## Volume per atom, shear modulus and bulk modulus of crystals that contain zinc

The table covers 14 crystals that contain zinc. Its columns give the volume per atom, shear modulus and bulk modulus, computed with LDA in SIESTA.

```
crystal                volume per atom (Å³)  shear modulus (GPa)  bulk modulus (GPa)
ZnCd3Se4 (Cm)                          26.1                 17.2               62.66
ZnCd2Hg2Se5 (Imm2)                     26.7                 13.8               62.73
ZnSnAs2 (P-4m2)                        24.9                 32.1               64.70
YZn (CsCl type)                        20.6                 29.3               67.80
ZnHgS2 (P6_3mc)                        21.9                 21.5               70.20
ZnCd3S4 (P-43m)                        22.3                 21.1               72.81
ZnGaAu (half-Heusler)                  17.8                 10.6              109.64
ZnCdO2 (P-4m2)                         13.4                 23.3              138.07
MgZnO2 (P3m1)                          11.5                 40.4              140.76
ZnO (P4_2/mnm)                         11.9                 32.1              149.27
Mg3ZnO4 (P4/mmm)                        9.2                123.1              170.69
Mg2ZnCdO4 (P4/mmm)                     10.3                 92.1              178.17
ZnAu3 (Cu3Au type)                     16.0                 28.2              178.39
ZnIr (CsCl type)                       13.1                105.5              267.76
```

Here bulk modulus and volume per atom mostly move in opposite directions. A higher bulk modulus usually comes with a smaller volume per atom. ZnAu3 and MgZnO2 break the pattern. With 178.39 GPa against 140.76 GPa, ZnAu3 has the higher bulk modulus. Its volume per atom of 16.0 Å³ is larger than the 11.5 Å³ of MgZnO2. The largest volume per atom belongs to ZnCd2Hg2Se5, with 26.7 Å³. The smallest volume per atom belongs to Mg3ZnO4, with 9.2 Å³.